**Computed net spin moment per atom, density, Fermi velocity and volume per atom of crystals that contain manganese**

The table lists the net spin moment per atom, density, Fermi velocity and volume per atom of 15 crystals that contain manganese, calculated with AM05 in VASP. Calculations of this kind do not show whether all of these crystals can be made, and some exist only on paper.

```
crystal    structure  net moment per atom (μB)  density (g/cm³)  mean Fermi velocity (×10⁵ m/s)  volume per atom (Å³)
MnBi       NiAs type                      1.70             10.1                             5.2                  21.7
MnTe       NiAs type                      0.00              7.1                             3.3                  21.4
MnInNiSn       F-43m                      0.96              8.3                             4.1                  17.3
MnAu2         I4/mmm                      1.32             15.6                             7.9                  15.9
MnAgPtGe       F-43m                      1.03             11.8                             5.7                  15.2
Ti3Mn     Cu3Au type                      0.48              5.4                             2.8                  15.2
MnAlNiSn       F-43m                      0.88              7.2                             2.8                  14.9
NbMnP2         P-3m1                      0.40              6.3                             3.2                  13.7
MnFeAgGe       F-43m                      1.27              8.9                             4.1                  13.6
MnCoAgGe       F-43m                      1.01              9.1                             3.5                  13.4
MnCoPd2         Pmmm                      1.55             10.2                             3.0                  13.3
MnNi2Sb      Heusler                      0.98              9.2                             4.6                  13.2
MnNiPdPt        Pmmm                      1.14             13.1                             3.0                  13.2
Mn3Ge     Cu3Au type                      1.25              8.5                             1.9                  11.6
MnCoNi2        F-43m                      1.45              8.8                             1.4                  10.9
```

A higher density is, in most cases, accompanied by a larger net spin moment per atom. MnAgPtGe departs from this trend. Its density is higher than that of MnCoNi2 (11.8 g/cm³ against 8.8 g/cm³), yet its net spin moment per atom is smaller (1.03 μB against 1.45 μB). A further exception involves MnNi2Sb and Mn3Ge: MnNi2Sb has the higher density (9.2 g/cm³ against 8.5 g/cm³ for Mn3Ge), while its net spin moment per atom (0.98 μB) is smaller than that of Mn3Ge (1.25 μB). Of the crystals in the table, MnBi has the largest net spin moment per atom (1.70 μB) and MnTe the smallest net spin moment per atom (0.00 μB). The density of MnTe (7.1 g/cm³) is close to that of MnAlNiSn (7.2 g/cm³), whereas their net spin moment per atom differs clearly, 0.00 μB compared with 0.88 μB.